Calculations with PBEsol in ABINIT gave the lattice parameter c, band gap and volume per atom shown here. The table contains 6 crystals of space group I4_1md. Unlike the other columns, the mean atomic mass is fixed by the formula.

| crystal | c (Å) | band gap (eV) | mean atomic mass (u) | volume per atom (Å³) |
|---|---|---|---|---|
| TaAlO4 | 5.9027 | 2.67 | 45.3 | 10.3 |
| SnSiO4 | 5.9134 | 2.35 | 35.1 | 10.0 |
| ZrTiO4 | 6.1905 | 2.35 | 33.8 | 11.5 |
| HfSnO4 | 6.4390 | 2.22 | 60.2 | 12.3 |
| GeSnO4 | 6.1061 | 1.02 | 42.6 | 10.9 |
| WGeO4 | 6.2004 | 0.00 | 53.4 | 10.8 |

The largest volume per atom in the table belongs to HfSnO4, at 12.3 Å³. The smallest belongs to SnSiO4, at 10.0 Å³. The lattice parameter c and the volume per atom tend to rise together. Where the lattice parameter c is larger, the volume per atom is mostly larger too. Against the trend, the volume per atom of SnSiO4 is smaller than that of TaAlO4, at 10.0 Å³ against 10.3 Å³. This holds although the lattice parameter c of SnSiO4 is larger, at 5.9134 Å against 5.9027 Å.